The maximum atomic spin moments of 9 crystals of space group P4/mmm are shown below. They were computed with Quantum ESPRESSO 7.5 at the r2SCAN level. The geometries come from an earlier relaxation with PBE. The mean atomic mass comes from the formula alone, not from the calculations.

\begin{tabular}{lrr}
\hline
crystal & max. spin moment of an atom (μB) & mean atomic mass (u) \\
\hline
Sr2MnCoO5 & 3.08 & 41.01 \\
TiAlCo2 & 1.03 & 48.18 \\
MnFeNi6 & 3.81 & 57.87 \\
Cu6PdRuN2 & 1.73 & 61.68 \\
Mn2ZnPd & 4.15 & 70.42 \\
FeNi9Pt2 & 3.35 & 81.19 \\
Mn2ZnPt & 4.07 & 92.58 \\
Mn2ZnAu & 4.13 & 93.06 \\
MnFePt6 & 4.20 & 160.16 \\
\hline
\end{tabular}

The maximum atomic spin moment of MnFePt6 is 4.20 μB. This is the largest value in the table. The maximum atomic spin moment of TiAlCo2 is the smallest, at 1.03 μB. The table shows a tendency. The higher the mean atomic mass, the larger the maximum atomic spin moment, in most cases.

The tendency does not hold for Mn2ZnPt and Mn2ZnPd. The mean atomic mass of Mn2ZnPt is higher: 92.58 u against 70.42 u. But its maximum atomic spin moment is smaller: 4.07 μB against 4.15 μB. Averaged over the 6 crystals that contain manganese, the maximum atomic spin moment is 3.91 μB. Averaged over the others, it is 2.04 μB.